What follows is a table of maximum gap near the Fermi level and defect formation energy for 9 point defects in crystals that contain selenium, all of it calculated with PBEsol in VASP 6.6.1.

```
crystal     crystal structure                                                                       defect  max. gap near the Fermi level (eV)  defect formation energy (eV)
Nb2SeCO2                 P2_1                           Nb vacancy (next to 2 C and 2 O), cell of 23 atoms                                0.42                           3.7
SnSeS                       –                                   Se-on-Sn antisite, sheet, cell of 36 atoms                                1.08                           1.7
MgZnCd4Se6                 Cm                                   Se vacancy (site 5 of 6), cell of 35 atoms                                1.35                           2.4
MgSe3N                      –                                   Se-on-Mg antisite, sheet, cell of 30 atoms                                0.29                           2.8
Be3Cd3SeS5               P3m1                                    S vacancy (site 3 of 5), cell of 35 atoms                                0.74                           4.6
ZnCdSe2                   R3m  Cd-on-Zn antisite, +2% biaxial strain in the (0001) plane, cell of 28 atoms                                0.65                           0.0
Cd2TeSe                    Cm                            Se-on-Te antisite (site 1 of 3), cell of 24 atoms                                0.28                          -0.3
Zn3Te2Se                 P3m1                            Se-on-Te antisite (site 2 of 4), cell of 36 atoms                                0.51                          -0.5
WSe2                        –                                          Se vacancy, sheet, cell of 35 atoms                                1.21                           1.9
```

The largest maximum gap near the Fermi level in the table belongs to the Se vacancy in MgZnCd4Se6, at 1.35 eV, and the smallest to the Se-on-Te antisite in Cd2TeSe, at 0.28 eV. Here the defect formation energy and the maximum gap near the Fermi level appear to go their own ways.

The defects carry no charge, and their energies refer to atoms exchanged with the pure elements.